**Table of maximum atomic spin moment and degree of spin polarisation near the Fermi level for crystals that contain iron**

This table gives the maximum atomic spin moment and degree of spin polarisation near the Fermi level of 6 crystals that contain iron. The values are results of calculations with LAK in VASP 6.6.1. The crystal structures had been relaxed beforehand with PBEsol. The mean atomic mass is not a result of the calculations. It follows directly from the formula.

```
crystal    structure  mean atomic mass (u)  max. spin moment of an atom (μB)  degree of spin polarisation (%)
TiFeO3           R-3                 30.34                             3.758                           100.00
FePbO2        P4/mmm                 73.76                             3.463                            57.59
FePd          P4/mmm                 81.13                             3.226                            55.10
Mn3Zn4Fe      P4/mmm                 60.27                             3.617                            40.83
MnFe3           R-3m                 55.62                             3.136                            35.63
Fe3Pd2Re3       Amm2                117.38                             2.825                            18.33
```

The degree of spin polarisation near the Fermi level and the maximum atomic spin moment tend to rise together. Where the degree of spin polarisation near the Fermi level is higher, the maximum atomic spin moment is mostly larger too. Compare FePbO2 and Mn3Zn4Fe. The degree of spin polarisation near the Fermi level of FePbO2 is higher, at 57.59 % against 40.83 %. Yet its maximum atomic spin moment is smaller: 3.463 μB against 3.617 μB. The degree of spin polarisation near the Fermi level spans a range from 18.33 % for Fe3Pd2Re3 to 100.00 % for TiFeO3.